The table below lists the volume per atom and band gap of 7 crystals of space group P-6m2 that contain fluorine, all of which were calculated with PBEsol in VASP 6.6.1.

```
crystal,volume per atom (Å³),band gap (eV)
ScHg2Se3F,19.8,0.000
ZrGaP2F,19.0,0.000
Mg2MoAs2F,18.4,0.000
HfGaN2F,12.0,1.561
RbCdCO3F,14.6,1.661
KLaF4,13.6,4.712
LiLaF4,12.0,5.317
```

As a rule, though not without exceptions, the crystals with a larger volume per atom are those with a smaller band gap. Not all crystals follow the trend, as KLaF4 and HfGaN2F show. The volume per atom is larger for KLaF4 (13.6 Å³ versus 12.0 Å³), but the band gap of KLaF4, 4.712 eV, is larger than that of HfGaN2F, 1.561 eV.